**Crystals of the Cu3Au type: density and volume per atom**

For 6 crystals of the Cu3Au type, the density and volume per atom were calculated with RPBE using the unnamed code, and the results are collected in the table below. Mean atomic masses are included for reference. They are fixed by the composition and do not come from the calculations.

| crystal | mean atomic mass (u) | density (g/cm³) | volume per atom (Å³) |
|---|---|---|---|
| FeNi3 | 58.0 | 8.387 | 11.48 |
| Ni3Si | 51.0 | 7.684 | 11.03 |
| AlNi3 | 50.8 | 7.236 | 11.65 |
| In3As | 104.8 | 6.580 | 26.46 |
| Al3Pd | 46.8 | 4.898 | 15.88 |
| ScAl3 | 31.5 | 2.948 | 17.73 |

Crystals with a larger volume per atom tend, on the whole, to have a lower density. An exception is FeNi3 compared with Ni3Si: although the volume per atom of FeNi3 is larger (11.48 Å³ against 11.03 Å³), its density is higher (8.387 g/cm³ against 7.684 g/cm³).

FeNi3 takes up more volume per atom than Ni3Si, yet its atoms weigh 58.0 u on average against 51.0 u. This heavier mean mass accounts for its greater density. The largest volume per atom in the table belongs to In3As (26.46 Å³). The smallest volume per atom belongs to Ni3Si (11.03 Å³).